## Calculated bulk modulus and elastic constant C11 of crystals that contain carbon

The table below lists the bulk modulus and elastic constant C11 of 16 crystals that contain carbon. I calculate all values with PBEsol in the unnamed plane-wave code.

```
crystal            bulk modulus (GPa)  C11 (GPa)
HfAlCN (R3m)                    230.0     474.74
TaVCN (P3m1)                    322.2     572.54
VAlC2 (R-3m)                    259.3     492.31
Ta4NbC4 (I4/m)                  288.5     569.89
LiIn2TlC2 (P-6m2)                40.9      75.50
Ti2Ta2VC5 (R-3m)                305.4     592.98
ZrAlCN (R3m)                    224.8     452.05
Nb2Si2CN (P4mm)                 239.7     410.61
Ge7C (P3m1)                      77.8     138.82
YAlCO (P6_3mc)                  161.8     300.11
TaMoC2 (P-6m2)                  339.8     573.88
AlWAsC (P3m1)                   146.6     219.01
TaMo2SiC4 (P3m1)                219.4     320.99
Zn2Ni6C (Fm-3m)                 212.0     294.81
HfSiC2 (P3m1)                   173.6     296.06
TiMoC (I4_1md)                  209.9     458.29
```

Crystals with a higher bulk modulus mostly have a higher elastic constant C11 as well, though not without exception. Against this tendency, Nb2Si2CN has a higher bulk modulus than TiMoC (239.7 GPa against 209.9 GPa) and yet a lower elastic constant C11 (410.61 GPa against 458.29 GPa). Averaged over the crystals that contain tantalum, 5 in all, the bulk modulus is 295.1 GPa. For the rest it is 179.7 GPa.